### Computed band gap and basal-plane lattice thermal conductivity at 300 K for crystals that contain phosphorus

This memo covers 7 crystals that contain phosphorus. Their band gap and basal-plane lattice thermal conductivity at 300 K come from PBEsol calculations run in the unnamed code and are given in the table that follows.

\begin{tabular}{lrr}
\hline
crystal & band gap (eV) & basal-plane lattice thermal conductivity at 300 K (W/(m K)) \\
\hline
AlIn2P3 (P3m1) & 1.166 & 33 \\
Ga5As3P2 (R3m) & 0.821 & 32 \\
Ga3In2P5 (R3m) & 0.781 & 31 \\
Al6SbAs4P (P3m1) & 0.511 & 32 \\
In6SbP5 (P3m1) & 0.000 & 13 \\
In5SbAs3P (R3m) & 0.000 & 11 \\
Ga5SbAs3P (R3m) & 0.000 & 22 \\
\hline
\end{tabular}

Averaged over the 4 crystals that contain antimony, the band gap is 0.128 eV, compared with 0.923 eV for the remaining crystals. In most rows, a higher basal-plane lattice thermal conductivity at 300 K is paired with a larger band gap. Treat this as a tendency, not a rule. Al6SbAs4P and Ga3In2P5 go against this tendency. The basal-plane lattice thermal conductivity at 300 K of Al6SbAs4P (32 W/(m K)) is higher than that of Ga3In2P5 (31 W/(m K)), yet its band gap (0.511 eV) is smaller than the band gap of Ga3In2P5 (0.781 eV).